# Films that contain silicon: calculated mean nearest-neighbour distance and surface energy

For 13 films that contain silicon, the mean nearest-neighbour distance and surface energy were calculated with PET-OMAD-S using UPET 0.3.1 and are given below.

| crystal | crystal structure | film | mean nearest-neighbour distance (Å) | surface energy (J/m²) |
|---|---|---|---|---|
| Pd2Si(10-10) | P-62m | 11.2 Å | 2.42 | 1.7 |
| Si5SnC2(010) | Cm | 8.9 Å | 2.02 | 1.2 |
| SnGeSiC(11-20) | R3m | 3.8 Å | 2.00 | 1.0 |
| SiGe2Pb(010) | Cm | 6.3 Å | 2.52 | 0.6 |
| NiSi(001) | Pnma | 8.3 Å | 2.25 | 2.0 |
| NiRuSi4(101) | P4/mmm | 6.4 Å | 2.31 | 1.3 |
| Pt4SiGe(100) | C2/m | 13.3 Å | 2.42 | 1.4 |
| TiSi2(010) | Fddd | 6.1 Å | 2.51 | 2.1 |
| SiC4(10-11) | R-3m | 9.5 Å | 1.58 | 2.4 |
| HfSiC2(11-20) | R3m | 9.9 Å | 1.93 | 1.4 |
| VCoSi(100) | Pnma | 8.9 Å | 2.30 | 3.5 |
| MoSiGe(110) | I4mm | 11.5 Å | 2.57 | 1.9 |
| TiPtSi2(100) | Pmn2_1 | 7.1 Å | 2.41 | 1.4 |

The highest surface energy belongs to VCoSi(100) (3.5 J/m²). The lowest belongs to SiGe2Pb(010) (0.6 J/m²). In this table, the mean nearest-neighbour distance and the surface energy show no clear relation. Although the mean nearest-neighbour distance of NiRuSi4(101) (2.31 Å) is close to that of VCoSi(100) (2.30 Å), their surface energy differs clearly: 1.3 J/m² against 3.5 J/m².